For 8 crystals of three elements, the density and bulk modulus below were calculated with PET-OMAD-S in UPET.

```
crystal,structure,density (g/cm³),bulk modulus (GPa)
LiPd2Si,Heusler,8.155,152.8
ZrWC,Ima2,12.181,245.7
TiTa2Si6,C222,7.538,164.9
AuIrMo6,Pm-3,13.087,262.4
Zr5SiN8,F-43m,5.649,219.9
Zr2Al3In3,P-4m2,6.538,91.7
ZnHgPd6,P-6m2,12.515,173.6
WMoC,P3m1,13.112,283.7
```

Of these, WMoC has the highest bulk modulus (283.7 GPa) and Zr2Al3In3 the lowest bulk modulus (91.7 GPa). Where the bulk modulus is higher, the density tends to be higher as well. Compare Zr5SiN8 and LiPd2Si: Zr5SiN8 has the higher bulk modulus (219.9 GPa, 152.8 GPa), but the lower density (5.649 g/cm³, 8.155 g/cm³).